# Calculated ionisation energy, electron affinity and band gap for films that contain antimony

Here are the ionisation energy, electron affinity and band gap for 18 films that contain antimony. All values were calculated with r2SCAN, using GPAW.

| crystal | crystal structure | film | ionisation energy (eV) | electron affinity (eV) | band gap (eV) |
|---|---|---|---|---|---|
| NaSbO3(100) | Pnma | 5.5 Å | 6.369 | 4.5 | 1.899 |
| GaIn2SbAs2(010) | Cm | 6.4 Å | 5.010 | 4.4 | 0.561 |
| Al4Sb2AsP(010) | Cm | 10.4 Å | 5.221 | 4.4 | 0.810 |
| Al4InSb4P(100) | I-4 | 19.2 Å | 5.198 | 4.4 | 0.821 |
| AlSb(110) | zinc blende | 11.0 Å | 5.099 | 4.3 | 0.843 |
| AlBSb2(11-20) | R3m | 4.0 Å | 5.387 | 4.0 | 1.346 |
| GaIn2Sb3(100) | Imm2 | 9.0 Å | 4.784 | 3.9 | 0.927 |
| Ga2SbAs(11-20) | P3m1 | 8.3 Å | 5.182 | 3.8 | 1.349 |
| AlInSbP(11-20) | P3m1 | 8.5 Å | 5.378 | 3.8 | 1.618 |
| In5Sb3P2(100) | Imm2 | 8.9 Å | 5.032 | 3.7 | 1.283 |
| CdSb(010) | Pbca | 8.3 Å | 4.674 | 3.7 | 0.952 |
| InSb(110) | zinc blende | 4.7 Å | 5.014 | 3.7 | 1.303 |
| Al4SbAs3(010) | Cm | 4.1 Å | 5.782 | 3.6 | 2.156 |
| In2SbAs(11-20) | R3m | 4.5 Å | 5.174 | 3.6 | 1.560 |
| AlIn2SbAs2(11-20) | P3m1 | 4.3 Å | 5.417 | 3.6 | 1.824 |
| KSb2(010) | C2/m | 8.4 Å | 4.003 | 3.6 | 0.448 |
| PbSbAsO6(11-20) | P312 | 5.2 Å | 6.922 | 3.3 | 3.593 |
| NaZnSb(100) | P4/nmm | 8.8 Å | 3.559 | 3.1 | 0.453 |

The lowest ionisation energy belongs to NaZnSb(100), at 3.559 eV. The highest belongs to PbSbAsO6(11-20), at 6.922 eV. There is a general tendency for the band gap and the ionisation energy to rise together, though not in every case. InSb(110) and Al4Sb2AsP(010) go against this. The band gap of InSb(110) is larger (1.303 eV against 0.810 eV), but its ionisation energy is lower than that of Al4Sb2AsP(010) (5.014 eV against 5.221 eV).